Mean nearest-neighbour distance and band gap of crystals of space group P2, calculated values

The table below lists the mean nearest-neighbour distance and band gap of 21 crystals of space group P2. I calculated all values with PBE in VASP 6.6.1.

| crystal | mean nearest-neighbour distance (Å) | band gap (eV) |
|---|---|---|
| ZrSiGeO6 | 1.708 | 4.5 |
| Hf3SiGe2O12 | 1.772 | 4.3 |
| HfSi2GeO8 | 1.833 | 3.4 |
| MgHgW2O8 | 1.914 | 2.4 |
| SiGeTeS3 | 2.248 | 1.7 |
| CdW2SnO8 | 1.932 | 1.5 |
| SiGePbO6 | 1.720 | 1.5 |
| HfSiGeS6 | 2.198 | 1.5 |
| Ag2Si2O5 | 1.791 | 1.1 |
| HfSiGeSe6 | 2.359 | 0.7 |
| InCuW2O8 | 1.911 | 0.6 |
| CdHgTeS | 2.639 | 0.4 |
| SiGePbS6 | 2.220 | 0.2 |
| Ta2SiGe2PbC2 | 2.166 | 0.0 |
| ZrHfTiWSi8 | 2.575 | 0.0 |
| AlCuMo2Se8 | 2.461 | 0.0 |
| Al2Ga2AsPN2 | 2.101 | 0.0 |
| Ge2Sb | 2.796 | 0.0 |
| NbVWSi6 | 2.518 | 0.0 |
| GeSn | 2.809 | 0.0 |
| HfTi2VS8 | 2.321 | 0.0 |

In most cases, the crystal with the larger mean nearest-neighbour distance has the smaller band gap. The tendency does not hold for SiGeTeS3 and InCuW2O8: although the mean nearest-neighbour distance of SiGeTeS3 (2.248 Å) is larger than that of InCuW2O8 (1.911 Å), the band gap of SiGeTeS3 (1.7 eV) is larger than that of InCuW2O8 (0.6 eV). Although Hf3SiGe2O12 and Ag2Si2O5 have nearly equal mean nearest-neighbour distances, 1.772 Å and 1.791 Å, their band gaps of 4.3 eV and 1.1 eV are clearly different. Calculations of this kind do not show whether all of these crystals can be made, and some exist only on paper.